Computed mean nearest-neighbour distance and bulk modulus for a set of crystals of space group I-42m

All entries in the table below, the mean nearest-neighbour distance and bulk modulus of 13 crystals of space group I-42m, are results of calculations with SevenNet-l3i5 performed in SevenNet 0.13.0.

| crystal | mean nearest-neighbour distance (Å) | bulk modulus (GPa) |
|---|---|---|
| Rb3NaO12 | 1.7466 | 15.3 |
| KLi2AsO4 | 1.9359 | 50.0 |
| Ba6SiGeO10 | 2.1653 | 68.3 |
| HfCu2HgS4 | 2.3828 | 60.8 |
| Li4VMnCo2P4 | 2.3837 | 73.9 |
| TiFeCu2Se4 | 2.4384 | 49.1 |
| Ti6NbCo16Mo | 2.4791 | 197.0 |
| NaMn2InS4 | 2.4803 | 47.3 |
| ZrCdCu2Se4 | 2.5066 | 53.5 |
| MgZnHg2Se4 | 2.5990 | 44.9 |
| NaMn2InSe4 | 2.6142 | 36.7 |
| MgZn2HgTe4 | 2.7304 | 38.8 |
| Th4AsP3Te4 | 3.0304 | 72.6 |

In this table, the mean nearest-neighbour distance and the bulk modulus show no clear relation to each other.